Calculated mean nearest-neighbour distances for crystals that contain germanium

The table below lists the mean nearest-neighbour distances of 10 crystals that contain germanium, calculated with WC in SIESTA 5.4.2. The mean atomic mass column is derived from the formula of each crystal, not calculated.

| crystal | structure | mean atomic mass (u) | mean nearest-neighbour distance (Å) |
|---|---|---|---|
| TiGe3O8 | P3m1 | 32.81 | 1.7484 |
| Ge3N4 | Fd-3m | 39.13 | 1.9438 |
| HfGeO4 | Cmmm | 52.52 | 1.9536 |
| Si5Ge6Sn | Cm | 57.91 | 2.4265 |
| SiGe5 | P3m1 | 65.21 | 2.4446 |
| NiMoGe4 | R-3m | 74.19 | 2.4836 |
| GeSnSe4 | I-4 | 84.54 | 2.4405 |
| Ge3Te2Se | I4/mmm | 92.01 | 2.8799 |
| GePbSeS | Pmm2 | 97.72 | 2.7384 |
| Ge2Pb5C3 | P3m1 | 121.73 | 2.4861 |

Crystals with a larger mean nearest-neighbour distance tend to have a higher mean atomic mass as well. Compare Ge3Te2Se and Ge2Pb5C3: the mean nearest-neighbour distance is 2.8799 Å for Ge3Te2Se and 2.4861 Å for Ge2Pb5C3, so Ge3Te2Se has the larger mean nearest-neighbour distance. Its mean atomic mass, however, is lower: 92.01 u against 121.73 u. Although the mean nearest-neighbour distance of NiMoGe4 (2.4836 Å) nearly equals that of Ge2Pb5C3 (2.4861 Å), the mean atomic mass differs clearly, 74.19 u for NiMoGe4 and 121.73 u for Ge2Pb5C3.